# Computed electron affinity, band gap and ionisation energy for a set of films with (001) faces

Each row of the table corresponds to one of 13 films with (001) faces and gives its electron affinity, band gap and ionisation energy. The values were calculated with LAK using VASP 6.6.1. The geometries come from an earlier relaxation with PBE and were kept as they were for the present calculations.

```
crystal	crystal structure	film	electron affinity (eV)	band gap (eV)	ionisation energy (eV)
SiO2(001)	P4_12_12	8.9 Å	4.5	3.987	8.466
AlPO4(001)	P2_1	13.5 Å	3.3	4.968	8.274
TiO2(001)	C2/m	6.3 Å	4.2	3.066	7.281
CdSnO3(001)	Pnma	8.3 Å	5.8	1.129	6.923
ZnSn2O5(001)	Cmcm	15.6 Å	5.6	1.183	6.801
Ag2SO4(001)	Fddd	9.2 Å	4.8	1.873	6.718
LiAlO2(001)	P4_12_12	7.9 Å	2.3	4.309	6.658
ZrSnO4(001)	I4_1/amd	3.4 Å	5.6	0.932	6.559
Ag2CO3(001)	P2_1/m	10.0 Å	4.9	1.489	6.379
KBr(001)	rock salt	10.1 Å	1.4	4.853	6.252
TlCl(001)	rock salt	16.3 Å	2.8	3.060	5.834
Ge(001)	diamond	17.3 Å, H-capped	3.6	1.063	4.697
SrO(001)	rock salt	15.6 Å	1.1	2.752	3.857
```

A larger electron affinity mostly goes together with a smaller band gap in this set, with some exceptions. Set against SrO(001), AlPO4(001) breaks the pattern: with 3.3 eV its electron affinity is larger than the 1.1 eV of SrO(001), but with 4.968 eV its band gap is larger than the 2.752 eV of SrO(001). Taken together, the 3 crystals in the table that contain tin reach a mean band gap of 1.081 eV, while the others average 3.142 eV.